The calculated density and volume per atom of a set of elemental crystals

For each of 8 elemental crystals, the table gives the density and volume per atom, computed with r2SCAN+D4 using the VASP code.

| crystal | density (g/cm³) | volume per atom (Å³) |
|---|---|---|
| Ag (bcc) | 10.4 | 17.20 |
| Ni (hcp) | 9.3 | 10.46 |
| Nb (bcc) | 8.6 | 18.02 |
| Sn (I4/mmm) | 7.3 | 26.98 |
| I (bcc) | 6.0 | 35.32 |
| Ti (P6/mmm) | 4.7 | 17.01 |
| Ca (Pm-3m) | 1.6 | 41.92 |
| Ca (hcp) | 1.5 | 43.02 |

On the whole, crystals with a larger volume per atom have a lower density, though the rule is not strict. The comparison of Nb with Ti goes against the trend. With 18.02 Å³ to 17.01 Å³, Nb has the larger volume per atom, but with 8.6 g/cm³ to 4.7 g/cm³, its density is the higher of the two. One might expect the roomier crystal to be the lighter, but Nb is denser than Ti. Its atoms weigh 92.9 u on average, against 47.9 u, and since density is mass per volume, that difference decides the matter.